A comparison of gap between filled and empty levels and maximum atomic spin moment across point defects in crystals that contain silicon

For this report I calculated the gap between filled and empty levels and maximum atomic spin moment of 10 point defects in crystals that contain silicon, using PBE+D3 in SIESTA 5.4.2, and the results are gathered in the table below. The crystal structures had already been relaxed with PBE before these calculations were done.

```
crystal       crystal structure                                     defect  gap between filled and empty levels (eV)  max. spin moment of an atom (μB)
Ge2SiN4                   I-42d                 Al-doped, cell of 28 atoms                                       0.0                               0.1
SiGeS4                      I-4                  B-doped, cell of 30 atoms                                       0.0                               0.2
Mg4SiGeO8                  P3m1                                     25% Ag                                       0.0                               0.4
Si4SnC5                    P3m1           C interstitial, cell of 31 atoms                                       0.1                               0.6
Zn2SiO4                   I-42d                 Ag-doped, cell of 28 atoms                                       0.2                               0.4
Si5GeN8                      Pm                  C-doped, cell of 28 atoms                                       0.4                               0.6
MgSiN2                   Pna2_1  N vacancy (site 1 of 2), cell of 31 atoms                                       0.5                               0.3
NaLiSi2Ge2N6                 Cm                                    8.33% C                                       0.9                               0.7
SiO2                     P3_221                  N-doped, cell of 27 atoms                                       0.9                               0.7
SiGeO4                       C2                                    6.25% N                                       1.1                               0.7
```

There is a general tendency for the maximum atomic spin moment to be larger where the gap between filled and empty levels is larger. One exception concerns the N vacancy in MgSiN2 and the C interstitial in Si4SnC5. The gap between filled and empty levels is larger for the N vacancy in MgSiN2 (0.5 eV) than for the C interstitial in Si4SnC5 (0.1 eV), while the maximum atomic spin moment of the N vacancy in MgSiN2, at 0.3 μB, is smaller than that of the C interstitial in Si4SnC5, at 0.6 μB.